# Results for crystals that contain sulfur (density, mean nearest-neighbour distance and band gap)

For this table I ran the unnamed code with r2SCAN+D3(BJ) on 12 crystals that contain sulfur and took their density, mean nearest-neighbour distance and band gap from the output. Unlike the other columns, the mean atomic mass needs no calculation. The formula determines it.

```
crystal        structure  density (g/cm³)  mean atomic mass (u)  mean nearest-neighbour distance (Å)  band gap (eV)
Zn5CdTe5S           P3m1              5.6                    92                                 2.57          0.749
Hf3Se2S4            C2/m              6.5                    91                                 2.56          1.072
Sn4Se7S               Cm              5.7                    88                                 2.67          0.997
Zr3Se5S               R3              5.1                    78                                 2.63          0.699
PtSnS4              P2/m              5.9                    74                                 2.42          1.220
ReSnS4             P-6m2              5.9                    72                                 2.49          0.000
TiReW2S8            Pmm2              6.6                    72                                 2.39          0.000
TaMoS4                Cm              6.1                    68                                 2.42          0.000
Ga2Se3S2              Cm              4.4                    63                                 2.38          1.307
Ga2S3               R-3m              4.2                    47                                 2.39          0.525
V2S5                C2/c              3.5                    37                                 2.14          0.309
H6C12S4N2Cl2O        P-1              1.9                    15                                 1.30          0.000
```

There is a loose tendency for crystals with a larger mean nearest-neighbour distance to have a higher mean atomic mass too. An exception I noticed is Sn4Se7S: its mean nearest-neighbour distance of 2.67 Å is above the 2.57 Å of Zn5CdTe5S, but its mean atomic mass, 88 u, is lower than the 92 u I get for Zn5CdTe5S. The same happens with Zr3Se5S and Hf3Se2S4. The mean nearest-neighbour distance is 2.63 Å for Zr3Se5S and 2.56 Å for Hf3Se2S4, so the mean nearest-neighbour distance of Zr3Se5S is larger, and still the mean atomic mass of Zr3Se5S (78 u) is lower than that of Hf3Se2S4 (91 u).